For 16 crystals that contain platinum, the mean nearest-neighbour distance and density were calculated at the MACE-MPA-0 level using MACE. The results are collected in the following table. Note on the columns: the mean atomic mass is obtained from the formula, not from the calculations.

| crystal | mean nearest-neighbour distance (Å) | mean atomic mass (u) | density (g/cm³) |
|---|---|---|---|
| Co2NiPtB4 (Pm) | 1.981 | 52 | 9.939 |
| CoPtSi4 (P4/mmm) | 2.363 | 61 | 6.968 |
| CoPt2RuSi4 (Pm) | 2.368 | 83 | 9.740 |
| ZrPt3Si2Ge2 (Pm) | 2.515 | 110 | 10.667 |
| MnNiPt (P3m1) | 2.546 | 103 | 12.403 |
| Co3Pt2Re3 (P-6m2) | 2.616 | 141 | 17.290 |
| Fe3PdPt (P4mm) | 2.621 | 94 | 11.444 |
| Al2Co3Pt3 (Fmmm) | 2.624 | 102 | 12.565 |
| FeNi4Pt3 (I4/mmm) | 2.625 | 109 | 13.892 |
| InPt5As (P4/mmm) | 2.631 | 166 | 16.506 |
| NiPt (P4/mmm) | 2.638 | 127 | 15.732 |
| TiZn2Pt (Heusler) | 2.674 | 93 | 10.537 |
| MnAgPtGe (F-43m) | 2.753 | 108 | 11.125 |
| TiPt (P4/mmm) | 2.756 | 121 | 12.724 |
| MgGaAgPt (F-43m) | 2.779 | 99 | 9.979 |
| Au2Pt (Immm) | 2.866 | 196 | 19.076 |

Reading down the density column, the highest value is that of Au2Pt, 19.076 g/cm³, and the lowest value is that of CoPtSi4, 6.968 g/cm³. Crystals with a higher density tend to have a higher mean atomic mass as well. The trend does not hold for every pair. Al2Co3Pt3 has the higher density (12.565 g/cm³ against 10.667 g/cm³), yet its mean atomic mass is lower than that of ZrPt3Si2Ge2 (102 u against 110 u). The volume per atom of ZrPt3Si2Ge2 is 17.1 Å³, that of Al2Co3Pt3 is 13.5 Å³. This difference outweighs the heavier atoms of ZrPt3Si2Ge2, and so ZrPt3Si2Ge2 is less dense than Al2Co3Pt3. For the 3 entries that contain silicon, the density averages 9.125 g/cm³. For all other entries it averages 13.324 g/cm³.